**Table of mean nearest-neighbour distance and formation energy for crystals that contain sulfur**

Below you'll find 11 crystals that contain sulfur with their mean nearest-neighbour distance and formation energy. These are calculated values. The method was PBEsol, run in VASP. The mean atomic mass is not a result of the calculations. It follows from the formula.

| crystal | structure | mean nearest-neighbour distance (Å) | mean atomic mass (u) | formation energy (eV/atom) |
|---|---|---|---|---|
| Hg2SeS | Pmmn | 2.74 | 128.05 | −0.076 |
| PdReS4 | Imma | 2.37 | 70.14 | −0.233 |
| Ge2Sn2Se3S5 | Cm | 2.48 | 64.99 | −0.288 |
| Zn2Cd2Te3S | Pm | 2.57 | 96.30 | −0.384 |
| MgHg4S5 | I-4 | 2.50 | 98.70 | −0.417 |
| MnBeSeS | Pmm2 | 2.23 | 43.75 | −0.570 |
| Nb5Te2S2 | C2/m | 2.57 | 87.09 | −0.734 |
| MgZnCd2TeS3 | P1 | 2.43 | 67.29 | −0.744 |
| Zn4CdS5 | P3m1 | 2.34 | 53.42 | −0.755 |
| CaSn3Se2S2 | P4/mmm | 2.92 | 77.28 | −0.856 |
| Cs4SnTeS3 | Imm2 | 2.94 | 97.13 | −0.952 |

Crystals with a higher mean atomic mass mostly have a larger mean nearest-neighbour distance as well. It is a tendency, not a strict rule. Compare MgHg4S5 with CaSn3Se2S2. MgHg4S5 has the higher mean atomic mass of the two, 98.70 u against 77.28 u. Its mean nearest-neighbour distance is still smaller, 2.50 Å against 2.92 Å. Likewise, Hg2SeS and Cs4SnTeS3 do not follow it. For mean atomic mass, Hg2SeS comes out at 128.05 u and Cs4SnTeS3 at 97.13 u, so Hg2SeS has the higher mean atomic mass. For mean nearest-neighbour distance, Hg2SeS gives 2.74 Å and Cs4SnTeS3 gives 2.94 Å, so the mean nearest-neighbour distance of Hg2SeS is smaller. For mean nearest-neighbour distance, Cs4SnTeS3 is at the top with 2.94 Å. MnBeSeS is at the bottom with 2.23 Å. One limit applies to the whole list. The calculations do not show whether the crystals can be made, and some are only on paper.